**Calculated mean nearest-neighbour distance, elastic constant C33 and elastic constant C13 of crystals of space group P4/mmm**

This page gathers mean nearest-neighbour distance, elastic constant C33 and elastic constant C13 for 14 crystals of space group P4/mmm. None of these numbers are measured. They come from LDA calculations run in the unnamed plane-wave code.

```
crystal    mean nearest-neighbour distance (Å)  C33 (GPa)  C13 (GPa)
Sc2GaCo                                 2.6953        134      94.06
ZnHg                                    2.7646        158      68.64
Al3Co                                   2.4944        168      65.25
LiNiCu2                                 2.4500        169     134.42
TiInN2                                  2.1847        309     161.07
CaSn2PbO6                               2.1606        335      97.04
FeNiPt2                                 2.6070        347     211.62
TiRuPb2O6                               2.0903        376     151.12
Ba2TiRuO6                               2.1136        384     126.13
LuAl2BiO6                               1.9746        395     137.90
Cs2TaNbO6                               2.1985        399     102.58
LaLuAl2O6                               1.9775        408     135.17
ZnCo6GeC2                               1.9665        481     163.28
ZnCr6GeC2                               2.0357        522     131.50
```

If you compare pairs of crystals, the one with the larger mean nearest-neighbour distance mostly has the lower elastic constant C33. Compare Cs2TaNbO6 with TiRuPb2O6: Cs2TaNbO6 has a larger mean nearest-neighbour distance (2.1985 Å versus 2.0903 Å), and still its elastic constant C33 of 399 GPa is higher than the 376 GPa of TiRuPb2O6. The mean nearest-neighbour distance ranges from 1.9665 Å for ZnCo6GeC2 up to 2.7646 Å for ZnHg.

Whether all of these crystals can be made is not something these calculations answer. Some of them exist only on paper so far.